Crystals of three elements: calculated band gaps

In the table, calculated values of the band gaps are given for 10 crystals of three elements. The calculations were performed with GPAW at the PBE0@PBE level. Prior to these calculations, the structures were relaxed with PBEsol. Unlike the other quantities, the mean atomic mass follows from the composition alone and was not obtained from the calculations.

| crystal | structure | mean atomic mass (u) | band gap (eV) |
|---|---|---|---|
| Zr3HfSe8 | P-43m | 90.3 | 2.243 |
| Cs2Pd3S4 | Fmmm | 79.3 | 3.124 |
| Ba2HfO4 | I4/mmm | 73.9 | 5.736 |
| Ba2ClF3 | Pn-3m | 61.2 | 8.388 |
| Al2In5N7 | C2 | 51.9 | 2.139 |
| Zr4HfO10 | I4/m | 46.9 | 6.167 |
| Sr3ReH7 | P6_3/mmc | 41.5 | 2.550 |
| GeSiC2 | P-4m2 | 31.2 | 2.954 |
| NbAlO4 | P-4m2 | 30.6 | 4.997 |
| B2CS | R3m | 16.4 | 2.481 |

Within this table, the mean atomic mass shows no recognisable trend with the band gap. The largest band gap in the table is found for Ba2ClF3 (8.388 eV), and the smallest for Al2In5N7 (2.139 eV).